Distance to the site's neighbours and density of states near the Fermi level across a set of point defects in crystals that contain tungsten

Below are distance to the site's neighbours and density of states near the Fermi level for 7 point defects in crystals that contain tungsten. Every value is a calculated result. The calculations used r2SCAN and were run in the unnamed plane-wave code.

```
crystal    crystal structure                            defect  mean distance to neighbours (Å)  DOS within 0.4 eV of the Fermi level (states/eV per atom)
WP2                   Cmc2_1                           6.25% C                             1.87                                                       0.19
W2N3                       –  C-doped, sheet, cell of 35 atoms                             2.02                                                       0.35
WMoSi2Ge2               Amm2        Mn-doped, cell of 36 atoms                             2.62                                                       0.20
W                        bcc        Re-doped, cell of 32 atoms                             2.74                                                       0.51
WSi2                  I4/mmm        Pb-doped, cell of 48 atoms                             2.80                                                       0.24
Ta2NbW5                 P2/m                          12.5% Hf                             2.83                                                       0.59
WMo                CsCl type                          6.25% Pb                             2.84                                                       0.46
```

- For Ta2NbW5 with 12.5% Hf, the density of states near the Fermi level is 0.59 states/eV per atom. No other crystal in the table reaches this value. At the other end, WP2 with 6.25% C has the lowest density of states near the Fermi level, 0.19 states/eV per atom.
- Crystals with a larger distance to the site's neighbours mostly have a higher density of states near the Fermi level as well.
- Mn-doped WMoSi2Ge2 and C-doped W2N3 are an example of an exception. Although the distance to the site's neighbours of Mn-doped WMoSi2Ge2 is larger, at 2.62 Å against 2.02 Å, its density of states near the Fermi level is lower, at 0.20 states/eV per atom against 0.35 states/eV per atom.
- Pb-doped WSi2 and Ta2NbW5 with 12.5% Hf have nearly the same distance to the site's neighbours, 2.80 Å and 2.83 Å. Their density of states near the Fermi level differs clearly, with 0.24 states/eV per atom for Pb-doped WSi2 and 0.59 states/eV per atom for Ta2NbW5 with 12.5% Hf.